**Computed effective hole mass, effective electron mass and minimum direct gap of crystals that contain sulfur**

We calculated effective hole mass, effective electron mass and minimum direct gap for 9 crystals that contain sulfur. The runs used LDA in GPAW. Results are in the table. Before these calculations, the structures were relaxed with HSE06. The mean atomic mass is not a calculated result. It follows from the formula.

| crystal | hole mass (mₑ) | mean atomic mass (u) | electron mass (mₑ) | minimum direct gap (eV) |
|---|---|---|---|---|
| Cu2HgSiS4 (I-42m) | 0.35 | 60.50 | 0.12 | 0.431 |
| Au2SiPbS4 (I222) | 0.74 | 94.68 | 0.54 | 1.540 |
| Sc2TeS2 (Immm) | 0.25 | 56.33 | 0.75 | 1.115 |
| SrAu2SiS4 (I222) | 0.58 | 79.74 | 0.32 | 1.972 |
| Mg5HgSe2S4 (P3m1) | 0.45 | 50.69 | 0.20 | 1.163 |
| CaAu2SiS4 (I222) | 0.59 | 73.79 | 0.40 | 2.164 |
| BaW2S6 (C2/m) | 0.57 | 77.49 | 0.57 | 0.867 |
| ScCuS2 (R-3m) | 0.46 | 43.16 | 0.69 | 1.750 |
| BeAg2SnS4 (I-4) | 0.44 | 58.96 | 0.15 | 0.853 |

The effective hole mass ranges from 0.25 mₑ for Sc2TeS2 to 0.74 mₑ for Au2SiPbS4. Sorting by effective hole mass roughly sorts by minimum direct gap too. A larger effective hole mass mostly means a larger minimum direct gap. Compare Au2SiPbS4 and SrAu2SiS4. Effective hole mass: 0.74 mₑ and 0.58 mₑ. Minimum direct gap: 1.540 eV and 1.972 eV. So Au2SiPbS4 has the larger effective hole mass but the smaller minimum direct gap. Grouped by whether they contain gold: mean effective hole mass is 0.64 mₑ for the 3 that do and 0.42 mₑ for those that do not.